Computed band gap, lattice parameter c, mean nearest-neighbour distance and lattice parameter b for a set of crystals of space group Cm that contain fluorine

The table below lists the band gap, lattice parameter c, mean nearest-neighbour distance and lattice parameter b of 6 crystals of space group Cm that contain fluorine. All values were calculated with PBE using GPAW.

| crystal | band gap (eV) | c (Å) | mean nearest-neighbour distance (Å) | b (Å) |
|---|---|---|---|---|
| KMg2ScF8 | 5.12 | 5.60 | 2.025 | 3.83 |
| KScZn2F8 | 4.17 | 5.65 | 2.035 | 3.86 |
| KScCd2F8 | 3.66 | 6.55 | 2.100 | 4.12 |
| KScHg2F8 | 2.11 | 6.92 | 2.128 | 4.09 |
| Mn2PF | 0.00 | 7.00 | 2.157 | 3.32 |
| Al4As3F3 | 1.88 | 7.02 | 2.079 | 3.97 |

The band gap and the lattice parameter c tend to move in opposite directions: where the band gap is larger, the lattice parameter c is mostly smaller. The tendency is not without exceptions. Compare Al4As3F3 with Mn2PF: the band gap of Al4As3F3, 1.88 eV, is larger than the 0.00 eV of Mn2PF, and yet the lattice parameter c of Al4As3F3, 7.02 Å, is larger than that of Mn2PF, 7.00 Å.